Computed elastic constant C11, bulk modulus, density and Debye temperature for crystals that contain scandium

Here we have 11 crystals that contain scandium. For each one, the elastic constant C11, bulk modulus, density and Debye temperature were calculated with rigid-ion Morse in LAMMPS.

| crystal | structure | C11 (GPa) | bulk modulus (GPa) | density (g/cm³) | elastic Debye temperature (K) |
|---|---|---|---|---|---|
| Sc2O3 | R-3c | 339.54 | 207.8 | 3.90 | 737.4 |
| Mg2ScAl3O8 | R-3m | 307.32 | 195.2 | 3.55 | 726.4 |
| Sc2Ti2O7 | Fd-3m | 384.73 | 183.9 | 4.05 | 661.7 |
| CaSc2ZrO6 | R3 | 295.75 | 176.2 | 4.17 | 625.6 |
| Mg2Sc3AlO8 | R-3m | 272.82 | 169.2 | 3.52 | 672.1 |
| Sc2ZnO4 | spinel | 251.82 | 167.6 | 4.39 | 606.3 |
| Sc2ZnO4 | R3m | 276.87 | 167.4 | 4.20 | 524.6 |
| Sc2O3 | R-3 | 343.43 | 164.5 | 3.70 | 701.8 |
| MgSc4ZnO8 | F-43m | 241.77 | 162.9 | 3.95 | 625.0 |
| SrSc2TiO6 | R3 | 270.25 | 158.1 | 4.26 | 590.9 |
| Sc2Sn2O7 | Fd-3m | 342.87 | 157.3 | 5.45 | 602.5 |

Sc2O3 (R-3c) has the highest Debye temperature here, 737.4 K. Sc2ZnO4 (R3m) has the lowest, 524.6 K. Put the density next to the Debye temperature. Where the density is higher, the Debye temperature is mostly lower.

Compare Sc2O3 (R-3c) with Mg2Sc3AlO8. The density is 3.90 g/cm³ for Sc2O3 (R-3c) and 3.52 g/cm³ for Mg2Sc3AlO8. The Debye temperature is 737.4 K for Sc2O3 (R-3c) and 672.1 K for Mg2Sc3AlO8. So here the trend breaks, since the Debye temperature of Sc2O3 (R-3c) is higher. Now split the table. 3 crystals contain zinc. Their mean Debye temperature is 585.3 K. The others average 664.8 K. Whether all of these crystals can be made is a separate question. Calculations like these do not answer it. Some of the crystals exist only on paper.